**Table of net spin moments per atom for crystals of three elements**

For 9 crystals of three elements, the net spin moments per atom were calculated with PBE+U using Quantum ESPRESSO, and the results are collected below. Before the property calculations, each structure was relaxed with PBEsol. The mean atomic mass was obtained from the formula of each crystal, not calculated.

| crystal | structure | mean atomic mass (u) | net moment per atom (μB) |
|---|---|---|---|
| MnCdS2 | P3m1 | 57.87 | 1.25 |
| MnCdTe2 | P3m1 | 105.64 | 1.25 |
| MnCd2S3 | Imm2 | 62.66 | 0.83 |
| NaCoCl3 | Cmcm | 37.65 | 0.60 |
| AlFeF5 | Immm | 25.40 | 0.57 |
| Li2MnF6 | P4_2/mnm | 20.31 | 0.33 |
| HfVO4 | P-4m2 | 48.90 | 0.17 |
| CuCrO2 | C2/m | 36.88 | 0.00 |
| NaCrO2 | C2/m | 26.75 | 0.00 |

Crystals with a higher mean atomic mass tend to have a larger net spin moment per atom as well. The trend does not hold for CuCrO2 and Li2MnF6, among others: CuCrO2 has the higher mean atomic mass of the two (36.88 u against 20.31 u) but a smaller net spin moment per atom (0.00 μB against 0.33 μB). The same kind of exception is seen for HfVO4 relative to AlFeF5. The mean atomic mass of HfVO4 is higher at 48.90 u versus 25.40 u, yet its net spin moment per atom of 0.17 μB is smaller than the 0.57 μB found for AlFeF5.